The table lists the volume per atom, transverse speed of sound, Young's modulus and bulk modulus of 12 crystals that contain germanium. All values were calculated with PBEsol in the unnamed plane-wave code. These calculations do not show whether all of these crystals can be made. Some exist only on paper.

| crystal | structure | volume per atom (Å³) | transverse speed of sound (km/s) | Young's modulus (GPa) | bulk modulus (GPa) |
|---|---|---|---|---|---|
| Mn3Ge | Pm-3n | 11.1 | 3.089 | 227 | 245.02 |
| IrRuSiGe | P4mm | 13.4 | 2.250 | 171 | 240.87 |
| TaNb2Ge6 | C222 | 15.9 | 3.551 | 284 | 161.48 |
| Ti2NiPtGe2 | P-4m2 | 16.0 | 2.971 | 197 | 162.68 |
| Ge2As2O | Cmc2_1 | 21.0 | 2.038 | 50 | 28.43 |
| Si9Ge2Sn | P31m | 21.4 | 4.044 | 134 | 83.49 |
| Si7Ge4Pb | Cm | 22.2 | 3.268 | 115 | 75.61 |
| Cd2Ge | antifluorite | 22.6 | 1.234 | 31 | 56.58 |
| MgAg2GeSe2S2 | Fmm2 | 23.5 | 1.814 | 43 | 59.22 |
| CdAg2GeSe4 | I-42m | 25.7 | 1.603 | 41 | 56.42 |
| Ca3GeS | Pnma | 26.9 | 2.831 | 57 | 43.56 |
| Ge3Sn | Fmm2 | 27.1 | 2.285 | 69 | 53.69 |

There is a tendency for the bulk modulus to decrease as the volume per atom increases. Compare MgAg2GeSe2S2 and Ge2As2O. The volume per atom is 23.5 Å³ for MgAg2GeSe2S2 and 21.0 Å³ for Ge2As2O. The bulk modulus of MgAg2GeSe2S2, 59.22 GPa, is nevertheless higher than that of Ge2As2O, 28.43 GPa. At 27.1 Å³, the volume per atom of Ge3Sn is the largest in the set. The volume per atom of Mn3Ge is the smallest, at 11.1 Å³.